## Table of distance to the site's neighbours, density of states near the Fermi level and change in volume per atom for point defects in crystals that contain platinum

The table lists the distance to the site's neighbours, density of states near the Fermi level and change in volume per atom of 10 point defects in crystals that contain platinum, calculated with PBEsol in GPAW 26.7.0.

| crystal | crystal structure | defect | mean distance to neighbours (Å) | DOS within 0.4 eV of the Fermi level (states/eV per atom) | change in volume (%) |
|---|---|---|---|---|---|
| Al3Pt2 | P-3m1 | Ga-doped, cell of 45 atoms | 2.59 | 0.2 | 0.098 |
| PdPt3Si2Ge2 | Pm | 12.5% As | 2.60 | 0.3 | 0.959 |
| Hg4Pt | Im-3m | 25% Mg | 2.62 | 0.2 | -2.477 |
| PtSi | Pnma | 25% Ga | 2.64 | 0.2 | 0.996 |
| ZnAl2Ga2Pt | R3m | 12.5% Cd | 2.64 | 0.3 | 1.111 |
| PtRu2 | R32 | 25% Ni | 2.65 | 1.1 | -2.517 |
| Al8CuPt3 | Cmmm | Pb-doped, cell of 24 atoms | 2.67 | 0.4 | 2.848 |
| CuPt | R-3m | 12.5% Ag | 2.72 | 0.5 | 2.078 |
| Pt3Ge2 | Cmcm | 12.5% Bi | 2.76 | 0.4 | 3.095 |
| Ag2Pt3 | C2/m | 25% Cd | 2.82 | 0.7 | 1.133 |

A higher density of states near the Fermi level tends to go with a larger distance to the site's neighbours, although not in every case. PtRu2 with 25% Ni has a higher density of states near the Fermi level than Pt3Ge2 with 12.5% Bi (1.1 states/eV per atom against 0.4 states/eV per atom), yet its distance to the site's neighbours is smaller, at 2.65 Å against 2.76 Å.